The table below lists the Poisson's ratio, transverse speed of sound and volume per atom of 19 crystals of space group Pm that contain nitrogen, all calculated with PET-OMat-S in UPET.

```
crystal     Poisson's ratio  transverse speed of sound (km/s)  volume per atom (Å³)
Zr2Hf4C5N              0.21                             3.990                 12.57
Nb2W3C2N3              0.23                             4.333                 10.75
Si5PbN8                0.25                             4.396                 11.61
ZnAl2SnN4              0.26                             4.205                 12.23
TaNb3P3N               0.26                             3.848                 14.90
ScAl3Ga4N8             0.27                             4.525                 11.68
Al4AsP2N               0.27                             3.989                 18.46
Ta2WCN2                0.28                             3.380                 11.47
Si5SnN8                0.29                             4.803                 11.54
HfTaN                  0.29                             2.779                 14.33
AlIn3N4                0.29                             3.283                 14.57
ZrZnAl2N4              0.30                             4.033                 12.26
HfSn2N4                0.31                             2.411                 16.63
Y3Al3In2N8             0.32                             3.264                 14.36
TaNb7C2N2              0.32                             3.199                 14.10
YScAl2N4               0.34                             3.680                 13.50
ZrHf2N4                0.35                             2.391                 16.13
Hf2GeN4                0.36                             2.236                 15.13
SiGeSn4N8              0.36                             2.711                 15.19
```

The mean Poisson's ratio is 0.26 for the 4 crystals that contain carbon and 0.30 for all other crystals in the table. The Poisson's ratio and the transverse speed of sound run roughly against each other: a higher Poisson's ratio usually comes with a lower transverse speed of sound.

An exception is found in Si5SnN8 and Zr2Hf4C5N, where the crystal with the higher Poisson's ratio, Si5SnN8 (0.29 against 0.21), has the higher transverse speed of sound, 4.803 km/s against 3.990 km/s. Another case of this kind is YScAl2N4 compared with HfTaN. Although the Poisson's ratio of YScAl2N4 (0.34) is higher than that of HfTaN (0.29), the transverse speed of sound of YScAl2N4 (3.680 km/s) is higher than that of HfTaN (2.779 km/s).

These results say nothing about whether all of the crystals can be made. A number of them exist only on paper.